### Films that contain gallium: surface energy and mean nearest-neighbour distance

The table below lists surface energy and mean nearest-neighbour distance for 9 films that contain gallium. All values were calculated at the MACE-MPA-0 level with MACE 0.3.16.

| crystal | crystal structure | film | surface energy (J/m²) | mean nearest-neighbour distance (Å) |
|---|---|---|---|---|
| Al2Ga2PdGe(11-20) | R3m | 6.4 Å | 0.7 | 2.5581 |
| Al5GaAs6(10-10) | P31m | 6.1 Å | 0.6 | 2.4443 |
| VGaC2(11-20) | R3m | 9.8 Å | 1.7 | 1.8900 |
| AlGa3As2P2(010) | Cm | 9.9 Å | 0.7 | 2.3777 |
| GaInP2(11-20) | P3m1 | 6.1 Å | 0.5 | 2.3985 |
| Ga3AlN4(11-20) | P3m1 | 8.0 Å | 1.7 | 1.8928 |
| Ga2SbAs(11-20) | P3m1 | 8.5 Å | 0.4 | 2.5157 |
| Ga4InAs5(11-20) | R3m | 8.3 Å | 0.5 | 2.4869 |
| NbGaO4(001) | P2/c | 4.9 Å | 0.9 | 1.8857 |

In general, the mean nearest-neighbour distance is smaller where the surface energy is higher. The relation is a tendency, not a rule. A counterexample is Al2Ga2PdGe(11-20) against GaInP2(11-20): its surface energy is higher (0.7 J/m² against 0.5 J/m²), but its mean nearest-neighbour distance of 2.5581 Å is larger than the 2.3985 Å of GaInP2(11-20).